For 9 crystals that contain sulfur, I calculated the density and formation energy with r2SCAN+D3(BJ) as implemented in the unnamed code. The results are collected in the following table.

| crystal | structure | density (g/cm³) | formation energy (eV/atom) |
|---|---|---|---|
| HfSeS | P2/m | 6.72 | −1.7194 |
| Zr4Se5S3 | P1 | 5.40 | −1.6113 |
| ZrTiSe2S2 | Cm | 4.42 | −1.5634 |
| Hf3SnSe2S6 | C2/m | 5.91 | −1.4511 |
| Zn3CdS2O2 | Amm2 | 4.94 | −1.1824 |
| NbInS4 | I-4 | 3.50 | −0.8448 |
| Zn3TeS2 | I-4m2 | 4.88 | −0.8090 |
| SnSeS | P2/m | 5.15 | −0.5148 |
| AsH2C8SF3 | P-1 | 2.31 | −0.3154 |

As a rule, though with some exceptions, I find a lower formation energy for crystals whose density is higher. The tendency does not hold for SnSeS and ZrTiSe2S2. The density of SnSeS is higher (5.15 g/cm³, against 4.42 g/cm³ for ZrTiSe2S2). Its formation energy is higher (−0.5148 eV/atom, against −1.5634 eV/atom). Of the crystals in the table, AsH2C8SF3 has the highest formation energy (−0.3154 eV/atom) and HfSeS the lowest (−1.7194 eV/atom). Separating the 5 crystals that contain selenium from the rest gives mean formation energies of −1.3720 eV/atom and −0.7879 eV/atom, respectively.